### Calculated volume per atom and density of crystals that contain tungsten

The table lists volume per atom and density for 11 crystals that contain tungsten, calculated with PBEsol in VASP 6.6.1. The mean atomic mass is not a calculated result. It follows from the chemical formula.

```json
[
  {"crystal": "NbV2WS8 (Imm2)", "volume per atom (Å³)": 17.95, "mean atomic mass (u)": 53, "density (g/cm³)": 4.90},
  {"crystal": "W3MoSi7Ge (Cm)", "volume per atom (Å³)": 13.55, "mean atomic mass (u)": 76, "density (g/cm³)": 9.36},
  {"crystal": "NbW3 (R-3m)", "volume per atom (Å³)": 16.51, "mean atomic mass (u)": 161, "density (g/cm³)": 16.20},
  {"crystal": "WMoN (I-4m2)", "volume per atom (Å³)": 11.86, "mean atomic mass (u)": 98, "density (g/cm³)": 13.71},
  {"crystal": "WMoO6 (Amm2)", "volume per atom (Å³)": 14.00, "mean atomic mass (u)": 47, "density (g/cm³)": 5.57},
  {"crystal": "PdWGe (P-62m)", "volume per atom (Å³)": 14.90, "mean atomic mass (u)": 121, "density (g/cm³)": 13.48},
  {"crystal": "WMoO6 (Pmma)", "volume per atom (Å³)": 13.94, "mean atomic mass (u)": 47, "density (g/cm³)": 5.59},
  {"crystal": "AlWMo2 (Ama2)", "volume per atom (Å³)": 15.01, "mean atomic mass (u)": 101, "density (g/cm³)": 11.13},
  {"crystal": "HfWH2O6 (R-3)", "volume per atom (Å³)": 8.98, "mean atomic mass (u)": 46, "density (g/cm³)": 8.51},
  {"crystal": "WMo2 (P4/mmm)", "volume per atom (Å³)": 15.47, "mean atomic mass (u)": 125, "density (g/cm³)": 13.44},
  {"crystal": "Ga2W (P6_3/mmc)", "volume per atom (Å³)": 16.36, "mean atomic mass (u)": 108, "density (g/cm³)": 10.94}
]
```

Of all entries, NbW3 shows the highest density (16.20 g/cm³) and NbV2WS8 the lowest (4.90 g/cm³). Where the density is higher, the mean atomic mass is usually higher too.

HfWH2O6 and NbV2WS8 do not follow this tendency. HfWH2O6 has the higher density (8.51 g/cm³ against 4.90 g/cm³), but its mean atomic mass is lower (46 u against 53 u). Although its atoms are heavier, NbV2WS8 is less dense than HfWH2O6. This is because its atoms take up more room, 17.95 Å³ per atom against 8.98 Å³, and the difference in volume outweighs the difference in mass. Likewise, WMoN has a higher density than WMo2 (13.71 g/cm³ against 13.44 g/cm³) and yet a mean atomic mass that is lower (98 u against 125 u).